We calculated the change in volume per atom, distance to the site's neighbours and density of states near the Fermi level of 15 point defects in crystals that contain cobalt with r2SCAN, using the unnamed code, and collected the results in this table.

```
crystal    crystal structure                      defect  change in volume (%)  mean distance to neighbours (Å)  DOS within 0.4 eV of the Fermi level (states/eV per atom)
CoPtO2                  R-3m  Sb-doped, cell of 28 atoms                   5.2                           1.9991                                                      0.436
CoNiSi4               P4/mmm  Fe-doped, cell of 24 atoms                  -0.1                           2.2895                                                      0.252
Co2NiSi6               P-3m1  As-doped, cell of 36 atoms                   0.8                           2.3278                                                      0.214
ThCoSi3                 I4mm  Ga-doped, cell of 25 atoms                   0.8                           2.3684                                                      0.354
AlCo2Si2               P-3m1  Fe-doped, cell of 45 atoms                   0.1                           2.4441                                                      0.366
CoCuSi4                 R-3m  Pd-doped, cell of 24 atoms                   1.2                           2.4451                                                      0.240
Lu2Ga8Co              P4/mmm                    6.25% Al                  -0.3                           2.4605                                                      0.301
TiAlCo2              Heusler  Si-doped, cell of 32 atoms                  -0.5                           2.4704                                                      0.331
CoSi2               fluorite                    12.5% Cd                   6.7                           2.4874                                                      0.435
TaCo3             Cu3Au type  Zr-doped, cell of 32 atoms                   0.8                           2.5896                                                      0.866
V7Co                   Im-3m  Ti-doped, cell of 32 atoms                   0.8                           2.5945                                                      1.277
CoCu2Ag                 P3m1                      25% Fe                   0.6                           2.6549                                                      0.467
TiCoSi                 P-62m  Bi-doped, cell of 27 atoms                   3.9                           2.6837                                                      0.667
V3Co                   Pm-3n  Nb-doped, cell of 32 atoms                   1.4                           2.7323                                                      0.945
Hf4Co7Ge6              Im-3m  Ti-doped, cell of 34 atoms                  -0.9                           2.7338                                                      0.521
```

There is a general tendency here: the distance to the site's neighbours is mostly larger where the density of states near the Fermi level is higher. Sb-doped CoPtO2 and Pd-doped CoCuSi4 go against the trend. With 0.436 states/eV per atom against 0.240 states/eV per atom, Sb-doped CoPtO2 has the higher density of states near the Fermi level, yet its distance to the site's neighbours of 1.9991 Å is smaller than the 2.4451 Å of Pd-doped CoCuSi4. Among these, Ti-doped V7Co has the highest density of states near the Fermi level (1.277 states/eV per atom) and As-doped Co2NiSi6 has the lowest density of states near the Fermi level (0.214 states/eV per atom).